### Results for crystals of space group P1 that contain phosphorus: formation energy and density

For 10 crystals of space group P1 that contain phosphorus, the table gives the formation energy and density. The values come from calculations with PBEsol, carried out in VASP. The formula alone fixes the mean atomic mass listed in the table.

```
crystal	formation energy (eV/atom)	mean atomic mass (u)	density (g/cm³)
In12BiSb2As3P6	-0.117	93	5.4
Ga12BiSb2As3P6	-0.235	71	5.1
Ga4In2SbAs3P2	-0.246	76	5.2
Nb4AsP3O16	-2.191	33	4.2
AlGa10SbP12	-0.308	51	4.1
LiZnPTe3Se	-0.258	81	4.7
Al12BiSb2As3P6	-0.347	49	3.5
Ga3In3As5P	-0.242	80	5.3
Al2Ga4As3P3	-0.395	54	4.2
AlBP2	-0.239	25	2.6
```

The density ranges from 2.6 g/cm³ for AlBP2 to 5.4 g/cm³ for In12BiSb2As3P6. Crystals with a higher density tend to have a higher mean atomic mass as well. Compare Ga4In2SbAs3P2 with LiZnPTe3Se. The density is 5.2 g/cm³ for Ga4In2SbAs3P2 and 4.7 g/cm³ for LiZnPTe3Se. The mean atomic mass, however, is 76 u for Ga4In2SbAs3P2 and 81 u for LiZnPTe3Se, so it is lower for Ga4In2SbAs3P2. The atoms in LiZnPTe3Se are heavier than those in Ga4In2SbAs3P2. They also occupy more room, 28.4 Å³ per atom against 24.4 Å³. The volume difference is the larger effect, and it makes LiZnPTe3Se the less dense crystal. The density climbs steadily in the series Al12BiSb2As3P6 3.5 g/cm³, Ga12BiSb2As3P6 5.1 g/cm³, In12BiSb2As3P6 5.4 g/cm³, in which one element descends its group. The 4 crystals that contain aluminium have a mean density of 3.6 g/cm³. The others average 5.0 g/cm³.

The calculations leave open whether each of these crystals can be made. Some exist only as proposals on paper.